Crystals of the CdI2 type: lattice parameter c, elastic constant C33 and Poisson's ratio

This entry collects 10 crystals of the CdI2 type. For each one, the lattice parameter c, elastic constant C33 and Poisson's ratio were calculated with r2SCAN, and the runs were done in the unnamed plane-wave code.

| crystal | c (Å) | C33 (GPa) | Poisson's ratio |
|---|---|---|---|
| NbRe2 | 2.7460 | 475.6 | 0.302 |
| Ga2Au | 5.8060 | 163.6 | 0.368 |
| Nb2C | 4.9824 | 446.0 | 0.306 |
| Nb2Si | 5.3135 | 263.9 | 0.366 |
| TiMo2 | 2.8058 | 259.2 | 0.348 |
| TiW2 | 2.7705 | 345.3 | 0.337 |
| Li2F | 5.0567 | 102.8 | 0.290 |
| SrSi2 | 5.1578 | 77.6 | 0.234 |
| NbMo2 | 2.7905 | 318.1 | 0.321 |
| Ag2F | 5.7264 | 214.3 | 0.396 |

Looking down the table, you will see that a lower elastic constant C33 mostly comes with a larger lattice parameter c, although not in every case. The trend does not hold for Ga2Au compared with SrSi2. Although Ga2Au has the larger lattice parameter c, 5.8060 Å against 5.1578 Å, its elastic constant C33 of 163.6 GPa is higher than the 77.6 GPa of SrSi2. Of all entries, Ga2Au has the largest lattice parameter c (5.8060 Å) and NbRe2 has the smallest lattice parameter c (2.7460 Å). Nb2C and Li2F have nearly the same lattice parameter c (4.9824 Å and 5.0567 Å), but their elastic constants C33 differ clearly: 446.0 GPa against 102.8 GPa.